## Results for point defects in crystals that contain palladium: maximum shift of a host atom and outward shift of the neighbours

The following table gives the maximum shift of a host atom and outward shift of the neighbours for 13 point defects in crystals that contain palladium. The values are results of PBEsol calculations run in VASP.

| crystal | crystal structure | defect | max. shift of a host atom (Å) | mean outward shift of neighbours (Å) |
|---|---|---|---|---|
| PdSeS | P2_1/c | Pd vacancy (site 1 of 2), cell of 23 atoms | 0.34 | 0.1 |
| PdSe | NiAs type | Se-on-Pd antisite, cell of 36 atoms | 0.10 | 0.1 |
| FePd | NiAs type | Pd-on-Fe antisite, cell of 36 atoms | 0.06 | 0.0 |
| Pd6Si2Ge | P-62m | Si vacancy, cell of 26 atoms | 1.67 | 0.0 |
| CuPd3 | I4/mmm | Pd-on-Cu antisite, cell of 32 atoms | 0.03 | 0.0 |
| PdPtIr2Si4 | Pm | Pt-on-Pd antisite, cell of 32 atoms | 0.03 | 0.0 |
| PdPt | R-3m | Pd-on-Pt antisite, cell of 32 atoms | 0.00 | 0.0 |
| Pd2Si | I4/mmm | Si-on-Pd antisite, +1.5% biaxial strain in the (001) plane, cell of 24 atoms | 0.05 | 0.0 |
| Ti2ZnPd | P4/mmm | Zn-on-Ti antisite, +2% biaxial strain in the (001) plane, cell of 32 atoms | 0.13 | 0.0 |
| Au3Pd | Cu3Au type | Au vacancy, cell of 31 atoms | 0.06 | 0.0 |
| Pd | P6_3/mmc | Pd vacancy (site 2 of 2), cell of 35 atoms | 0.05 | 0.0 |
| AuPd | R-3m | Au vacancy, +0.75% biaxial strain in the (0001) plane, cell of 31 atoms | 0.07 | 0.0 |
| NaYPd10 | P6/mmm | Pd vacancy (8-fold site), cell of 35 atoms | 0.18 | -0.1 |

Comparing the columns for maximum shift of a host atom and outward shift of the neighbours reveals no consistent trend.